## Films with (010) faces: density of states near the Fermi level and work function

The table below lists the density of states near the Fermi level and work function of 6 films with (010) faces, as calculated with PBEsol in CP2K. Before these calculations, the structures were relaxed with a different method, LDA.

```json
[
  {"crystal": "Si4Ge3C(010)", "crystal structure": "Cm", "film": "7.3 Å", "DOS within 0.2 eV of the Fermi level (states/eV per atom)": 0.2, "work function (eV)": 4.9},
  {"crystal": "LiMg2Sn(010)", "crystal structure": "Cm", "film": "8.1 Å", "DOS within 0.2 eV of the Fermi level (states/eV per atom)": 0.2, "work function (eV)": 3.8},
  {"crystal": "CaSn(010)", "crystal structure": "Cmcm", "film": "16.9 Å", "DOS within 0.2 eV of the Fermi level (states/eV per atom)": 0.5, "work function (eV)": 2.6},
  {"crystal": "TiSi2(010)", "crystal structure": "Fddd", "film": "10.2 Å", "DOS within 0.2 eV of the Fermi level (states/eV per atom)": 0.5, "work function (eV)": 4.8},
  {"crystal": "WMo2(010)", "crystal structure": "Cmmm", "film": "19.8 Å", "DOS within 0.2 eV of the Fermi level (states/eV per atom)": 0.6, "work function (eV)": 5.0},
  {"crystal": "RbKRe4As4(010)", "crystal structure": "C2/m", "film": "4.0 Å", "DOS within 0.2 eV of the Fermi level (states/eV per atom)": 1.0, "work function (eV)": 4.1}
]
```

No consistent connection between the work function and the density of states near the Fermi level can be discerned in these data. The work function ranges from 2.6 eV for CaSn(010) to 5.0 eV for WMo2(010).